# Computed maximum atomic spin moments across crystals that contain iridium

For 6 crystals that contain iridium, the table gives the maximum atomic spin moments. These are calculated values, obtained with PBEsol in GPAW 26.7.0. Be aware that the structures were not relaxed with the same method. The relaxation was done earlier with PBE. Keep in mind that the mean atomic mass is simply worked out from the formula and is not an output of the calculations.

```
crystal            max. spin moment of an atom (μB)  mean atomic mass (u)
VIr3O8 (Cmmm)                                 0.728                    63
Ba2MgIrO6 (Fm-3m)                             1.154                    59
Co2Ir (P3m1)                                  1.760                   103
Co2NiIr (P3m1)                                1.771                    92
Co9Rh2Ir (P-62m)                              1.772                    77
FePtIr6 (P4/mmm)                              2.406                   176
```

At 2.406 μB, FePtIr6 tops the table in maximum atomic spin moment, while VIr3O8 sits at the bottom with 0.728 μB. The maximum atomic spin moment mostly follows the mean atomic mass. Crystals whose mean atomic mass is higher generally show a larger maximum atomic spin moment. Co2Ir runs against this trend. Its mean atomic mass is higher than that of Co9Rh2Ir (103 u against 77 u), yet its maximum atomic spin moment is smaller (1.760 μB against 1.772 μB).